This table gives the band gap, formation energy and mean nearest-neighbour distance of 12 crystals that contain silicon, as obtained from PBE+D3 calculations carried out in SIESTA 5.4.2. The mean atomic mass is given for reference. It depends only on the formula and was not computed.

```
crystal,band gap (eV),formation energy (eV/atom),mean nearest-neighbour distance (Å),mean atomic mass (u)
Cd4SiSnO8 (P2/m),0.559,-1.676,2.0629,51.74
Si2As2O (Cmc2_1),1.067,-0.671,1.9695,44.40
Zn2SiSnN4 (Pc),1.316,-0.502,1.9020,41.70
SiGe2SnO8 (P2),1.571,-1.824,1.8548,35.00
Li2CdSiO4 (C222_1),2.897,-2.216,1.8009,27.30
Na4SiGeO6 (Cm),3.275,-2.167,1.8941,24.06
Mg2SiO4 (Pbam),4.412,-2.869,1.8844,20.10
Mg2SiO4 (spinel),4.674,-2.907,1.7995,20.10
SiO2 (P6_222),5.597,-2.745,1.6263,20.03
SiO2 (I4_1/amd),5.792,-2.665,1.7679,20.03
SiO2 (P3_221),5.847,-2.776,1.6339,20.03
SiCO4 (C222_1),6.500,-1.843,1.4397,17.35
```

In most cases, a higher mean atomic mass goes together with a smaller band gap. For the 3 crystals that contain tin, the mean band gap comes to 1.149 eV. The other crystals give a mean of 4.451 eV.